Results for crystals that contain oxygen: minimum direct gaps

We calculated the minimum direct gaps of 12 crystals that contain oxygen with HSEsol, using the unnamed code. The values are collected below. The crystal structures were relaxed beforehand with PBEsol. Mean atomic masses come directly from the formulas, not from the calculations.

| crystal | structure | minimum direct gap (eV) | mean atomic mass (u) |
|---|---|---|---|
| SrHfO3 | I4/mcm | 5.7 | 63 |
| SiGe2SnO8 | Cmm2 | 3.6 | 35 |
| Ti2SiSnO8 | Cmm2 | 3.3 | 31 |
| BaCaTi2O6 | P4/mmm | 3.5 | 37 |
| ZnSnO3 | R32 | 2.9 | 46 |
| BaZrO3 | P6_3/mmc | 4.6 | 55 |
| Ga2O3 | R-3 | 4.7 | 37 |
| PbTiO3 | P4mm | 3.5 | 61 |
| HfTiO4 | I-4m2 | 4.0 | 48 |
| Ba2ZrHfO6 | Fm-3m | 4.9 | 64 |
| KAgO | I4/mmm | 2.9 | 54 |
| Si2CO6 | C2 | 8.3 | 18 |

No clear trend connects the minimum direct gap with the mean atomic mass here. Among the 3 crystals that contain tin, the minimum direct gap averages 3.3 eV. The other crystals average 4.7 eV.